## Memo on surface energy and density of states near the Fermi level of films with (001) faces

The surface energy and density of states near the Fermi level of 14 films with (001) faces are tabulated below. I obtained them from calculations with PBEsol, carried out in FLEUR.

| crystal | crystal structure | film | surface energy (J/m²) | DOS within 0.2 eV of the Fermi level (states/eV per atom) |
|---|---|---|---|---|
| YP(001) | rock salt | 16.8 Å | 0.8 | 0.102 |
| YBi(001) | rock salt | 15.6 Å | 0.6 | 0.138 |
| HfC(001) | rock salt | 11.5 Å | 2.0 | 0.149 |
| Ag(001) | fcc | 10.1 Å | 1.1 | 0.260 |
| HfN(001) | rock salt | 6.7 Å | 1.7 | 0.313 |
| TiN(001) | rock salt | 10.5 Å | 1.5 | 0.417 |
| SnSb(001) | rock salt | 15.2 Å | 0.4 | 0.518 |
| HfSi(001) | Pnma | 10.4 Å | 2.6 | 0.623 |
| AlW2(001) | Fmmm | 13.1 Å | 3.9 | 0.832 |
| ZrAg(001) | P4/nmm | 19.6 Å | 2.5 | 0.889 |
| Hf2Au(001) | I4/mmm | 17.3 Å | 2.9 | 1.070 |
| WSi2(001) | I4/mmm | 3.9 Å | 2.7 | 1.127 |
| Fe(001) | bcc | 12.5 Å | 3.1 | 1.200 |
| Ru(001) | fcc | 5.6 Å | 3.5 | 1.677 |

- I see a tendency for the surface energy to follow the density of states near the Fermi level: where the density of states near the Fermi level is higher, the surface energy is mostly higher too.
- Not every crystal fits. Compared with HfC(001), SnSb(001) has a higher density of states near the Fermi level (0.518 states/eV per atom versus 0.149 states/eV per atom) but a lower surface energy (0.4 J/m² versus 2.0 J/m²).
- I find the highest surface energy for AlW2(001), 3.9 J/m², and the lowest surface energy for SnSb(001), 0.4 J/m².